## Calculated band gaps for crystals that contain aluminium

With LDA in PySCF, the band gaps were calculated for 10 crystals that contain aluminium. The results are listed in the table. Before these calculations, the structures had been relaxed with PBE+D3(BJ). No calculation gives the mean atomic mass. It is read from the formula.

```
crystal    structure  mean atomic mass (u)  band gap (eV)
AlBN2           P3m1                  16.5            1.5
Al2SeS          P3m1                  41.2            1.2
NbAlBr2N2         Pm                  51.3            0.9
AlInCdS4         R3m                  54.6            0.6
Al4TeSeS2       P3m1                  47.3            0.2
AlSb            R-3m                  74.4            0.0
TaAlTe4         P2/m                 119.7            0.0
Al2B2Sb3P      P-6m2                  59.0            0.0
Al3B5Sb8        P3m1                  69.3            0.0
AlBAs2         P-6m2                  46.9            0.0
```

The mean atomic mass and the band gap tend to move in opposite directions. A higher mean atomic mass is mostly found with a smaller band gap. One exception is AlInCdS4 compared with AlBAs2: AlInCdS4 has the higher mean atomic mass of the two (54.6 u against 46.9 u), yet its band gap is larger (0.6 eV against 0.0 eV). The crystals that contain antimony number 3. A mean band gap of 0.0 eV is found for them, against 0.6 eV for the rest.